# Data set: density of states near the Fermi level and work function of films with (010) faces

Included here are 8 films with (010) faces, each with its density of states near the Fermi level and work function. The calculations were carried out in CP2K 2026.2 at the rev-vdW-DF2 level. Before these calculations, all geometries had been optimised using PBE.

| crystal | crystal structure | film | DOS within 0.2 eV of the Fermi level (states/eV per atom) | work function (eV) |
|---|---|---|---|---|
| HfMo(010) | Cmmm | 7.4 Å | 1.3 | 4.45 |
| TiW2(010) | Cmmm | 20.2 Å | 1.0 | 4.69 |
| TiVSi4(010) | P2/c | 16.9 Å | 0.6 | 4.16 |
| TiAl6Mo(010) | C2/m | 9.5 Å | 0.5 | 4.63 |
| TaNbAsP(010) | Imm2 | 6.9 Å | 0.5 | 4.92 |
| PdPtSi2(010) | Pmc2_1 | 12.1 Å | 0.5 | 5.05 |
| Ta2NbV2C5(010) | Immm | 6.6 Å | 0.5 | 4.09 |
| ZrTa2C3(010) | Pmmn | 9.1 Å | 0.2 | 3.81 |

No consistent link between work function and density of states near the Fermi level is apparent in these data.